### Computed lattice parameter a, maximum zone-centre phonon frequency without LO shift, minimum optical phonon frequency and band gap of crystals with the antifluorite structure

The table below lists the lattice parameter a, maximum zone-centre phonon frequency without LO shift, minimum optical phonon frequency and band gap of 6 crystals with the antifluorite structure. All values were calculated with AM05 in VASP.

| crystal | a (Å) | max. phonon at Γ, no LO shift (cm⁻¹) | min. optical phonon at Γ (cm⁻¹) | band gap (eV) |
|---|---|---|---|---|
| Mg2Sn | 6.770 | 215.5 | 190 | 0.000 |
| Cd2C | 5.793 | 164.0 | 144 | 0.000 |
| Li2S | 5.699 | 375.5 | 324 | 3.342 |
| Mg2C | 5.428 | 404.6 | 376 | 0.641 |
| Li2O | 4.615 | 527.6 | 432 | 4.925 |
| Be2C | 4.315 | 712.7 | 660 | 1.027 |

The largest lattice parameter a in the table belongs to Mg2Sn (6.770 Å). The smallest lattice parameter a belongs to Be2C (4.315 Å). Broadly, the maximum zone-centre phonon frequency without LO shift moves against the lattice parameter a: a larger lattice parameter a mostly goes with a lower maximum zone-centre phonon frequency without LO shift. Compare Mg2Sn with Cd2C: the lattice parameter a of Mg2Sn is larger (6.770 Å against 5.793 Å), while its maximum zone-centre phonon frequency without LO shift is higher (215.5 cm⁻¹ against 164.0 cm⁻¹). This runs against the tendency.